**Surface energy and mean nearest-neighbour distance of films that contain lanthanum**

For 6 films that contain lanthanum I calculated the surface energy and mean nearest-neighbour distance with MACE-MPA-0, running the calculations in MACE 0.3.16. The table lists the results.

```
crystal	crystal structure	film	surface energy (J/m²)	mean nearest-neighbour distance (Å)
La2Si3N4O3(100)	P-42_1m	7.8 Å	2.0	1.76
Ba2LaTaO6(010)	C2/m	9.1 Å	1.1	2.17
La2CuAgSi2(11-20)	P-6m2	8.5 Å	1.0	2.64
LaInPt(10-10)	P-62m	6.6 Å	1.0	2.91
LaMg(110)	CsCl type	8.4 Å	0.7	3.40
LaPd2Sb2(100)	P4/nmm	4.6 Å	0.6	2.75
```

As a rule, the mean nearest-neighbour distance is smaller where the surface energy is higher, though not in every case. Compare LaInPt(10-10) with LaPd2Sb2(100). With 1.0 J/m² against 0.6 J/m², LaInPt(10-10) has a higher surface energy, yet its mean nearest-neighbour distance of 2.91 Å is larger than the 2.75 Å of LaPd2Sb2(100). The mean nearest-neighbour distance ranges from 1.76 Å for La2Si3N4O3(100) up to 3.40 Å for LaMg(110).